**Point defects in crystals that contain niobium compared by maximum shift of a host atom and outward shift of the neighbours**

Here we compare 12 point defects in crystals that contain niobium. For each one the table gives the maximum shift of a host atom and outward shift of the neighbours. The values come from rev-vdW-DF2 calculations in VASP 6.6.1.

```
crystal     crystal structure                                                                 defect  max. shift of a host atom (Å)  mean outward shift of neighbours (Å)
NbMoSe4                 P-6m2                     Mo-on-Se antisite (next to 3 Mo), cell of 24 atoms                          0.267                                 −0.21
NbW3Se8                  Pmm2                             Se vacancy (site 4 of 4), cell of 23 atoms                          0.232                                 −0.17
NbWTeSe3                 P3m1                                           Te vacancy, cell of 23 atoms                          0.152                                 −0.12
NbWSeS3                  P3m1                              S vacancy (site 3 of 3), cell of 23 atoms                          0.045                                 −0.04
NbMoSe3S                 P3m1                                    Mo-on-Nb antisite, cell of 24 atoms                          0.062                                 −0.04
Nb2WMoS8                 Pmm2                       Mo-on-S antisite (site 2 of 4), cell of 24 atoms                          0.198                                 −0.03
NbWTeS3                  P3m1  W vacancy, +0.8% biaxial strain in the (0001) plane, cell of 23 atoms                          0.272                                 −0.01
NbWMo2Se8               P-6m2                             Se vacancy (site 3 of 4), cell of 35 atoms                          0.081                                  0.02
NbWSe3S                  P3m1                                     Nb-on-W antisite, cell of 24 atoms                          0.033                                  0.03
NbMo3Se4S4                 Pm             Nb-on-Mo antisite (next to 3 S and 3 Se), cell of 24 atoms                          0.063                                  0.03
NbW3SeS7                 P3m1                              S vacancy (site 7 of 7), cell of 35 atoms                          0.213                                  0.13
NbMoTe4                 P-6m2                                    Te-on-Mo antisite, cell of 24 atoms                          0.214                                  0.21
```

The maximum shift of a host atom ranges from 0.033 Å for the Nb-on-W antisite in NbWSe3S to 0.272 Å for the W vacancy in NbWTeS3. Compare the maximum shift of a host atom with the outward shift of the neighbours. No clear trend links them in this set. The maximum shift of a host atom of the Mo-on-Se antisite in NbMoSe4 is 0.267 Å. The maximum shift of a host atom of the W vacancy in NbWTeS3 is 0.272 Å, nearly the same. Yet the outward shift of the neighbours is −0.21 Å for the Mo-on-Se antisite in NbMoSe4 and −0.01 Å for the W vacancy in NbWTeS3.